Using PBE as implemented in CP2K, we computed the minimum direct gaps of 12 crystals of three elements. The table below summarizes these values. The calculations start from structures that had already been relaxed with PBEsol. Unlike the other columns, the mean atomic mass comes from the formula rather than from the calculations.

\begin{tabular}{lrr}
\hline
crystal & mean atomic mass (u) & minimum direct gap (eV) \\
\hline
Al2GaN3 (Pm) & 27.62 & 3.163 \\
Si3Ge2C5 (R3m) & 28.96 & 2.136 \\
Mg6TeS5 (P3m1) & 36.14 & 0.920 \\
Zr4TiO10 (R-3m) & 38.18 & 2.200 \\
Sr3TeO6 (R-3) & 48.65 & 3.643 \\
Ta3Al3N8 (Pm) & 52.56 & 2.027 \\
Ba3B2N4 (P2\_12\_12\_1) & 54.40 & 2.771 \\
Hf2TiO6 (P-3m1) & 55.65 & 2.089 \\
ZrCdN2 (R-3m) & 57.91 & 2.300 \\
Hf3TiO8 (P-4m2) & 59.28 & 2.354 \\
Zn4CdSe5 (R3m) & 76.88 & 0.926 \\
Rb4ZrSe4 (P-43m) & 83.22 & 2.691 \\
\hline
\end{tabular}

The values of the minimum direct gap span from 0.920 eV, found for Mg6TeS5, to 3.643 eV, found for Sr3TeO6. Sorting the crystals by mean atomic mass brings no visible order to their minimum direct gap.